## Volume per atom, elastic constant C11 and shear modulus of crystals of space group P3m1

The table below lists 17 crystals of space group P3m1 with their volume per atom, elastic constant C11 and shear modulus, all of them calculated with PBEsol in GPAW. Calculations like these can't show whether every one of these crystals can be made, and some are known only on paper.

```
crystal      volume per atom (Å³)  C11 (GPa)  shear modulus (GPa)
InAlSb2                      31.5         87                   25
Al3P2N                       16.9        163                   48
SiGe4Sn                      24.2        122                   40
Si5Ge                        20.6        179                   60
CuAgBr2                      25.1         48                    7
CsTiTlCl6                    27.6         30                    6
AlNiCu                       12.1        230                   58
Ge2SnTe2Se                   26.2        100                   29
Zn2HgTeSe2                   26.2         85                   21
Mg2TeS                       27.5         65                   14
MgCdHgSe3                    27.7         76                   15
Al3SbAsP                     24.0        123                   36
ZnCd2SeS2                    23.8         95                   21
MnFeNi                       10.3        557                  151
Mg3Zn3Se2S4                  21.9         96                   22
CaMgTe2                      38.0         37                    5
AlGa2Sb3                     28.7        100                   31
```

MnFeNi comes out with the highest shear modulus in the table, 151 GPa, while CaMgTe2 has the lowest, 5 GPa. Looking across the table, a higher shear modulus tends to come with a higher elastic constant C11. Compare InAlSb2 with ZnCd2SeS2. The shear modulus is higher for InAlSb2 (25 GPa against 21 GPa), but the elastic constant C11 of InAlSb2 is lower (87 GPa against 95 GPa).